## Mean nearest-neighbour distance and effective electron mass of crystals that contain oxygen

The table below lists the mean nearest-neighbour distance and effective electron mass of 8 crystals that contain oxygen, as calculated with LDA in SIESTA 5.4.2. Unlike the other columns, the mean atomic mass is obtained from the formula alone and not from the calculations. Calculations of this kind do not establish whether all of these crystals can be made, and some of them exist only on paper.

| crystal | mean nearest-neighbour distance (Å) | mean atomic mass (u) | electron mass (mₑ) |
|---|---|---|---|
| Mg2Zn4GaIn3O12 (Pm) | 1.969 | 42 | 0.19 |
| Sr2ZrPbO6 (P4/mmm) | 2.228 | 57 | 0.23 |
| CaZn3O4 (I-42m) | 1.984 | 38 | 0.27 |
| Mg2AlGa3O8 (R-3m) | 1.943 | 29 | 0.31 |
| MgAlInO4 (R3m) | 1.930 | 33 | 0.32 |
| ZnSiO3 (C2/m) | 1.755 | 28 | 0.34 |
| ScAlGaInO6 (R3) | 1.940 | 35 | 0.35 |
| Ga2PbO4 (Ama2) | 1.907 | 59 | 1.09 |

Taken as a whole, the data suggest that a larger effective electron mass is usually accompanied by a smaller mean nearest-neighbour distance. One departure from this pattern concerns Sr2ZrPbO6 and Mg2Zn4GaIn3O12. The effective electron mass of Sr2ZrPbO6 is larger (0.23 mₑ against 0.19 mₑ), while its mean nearest-neighbour distance is larger (2.228 Å against 1.969 Å). At the upper end of the mean nearest-neighbour distance values stands Sr2ZrPbO6, with 2.228 Å. At the lower end stands ZnSiO3, with 1.755 Å.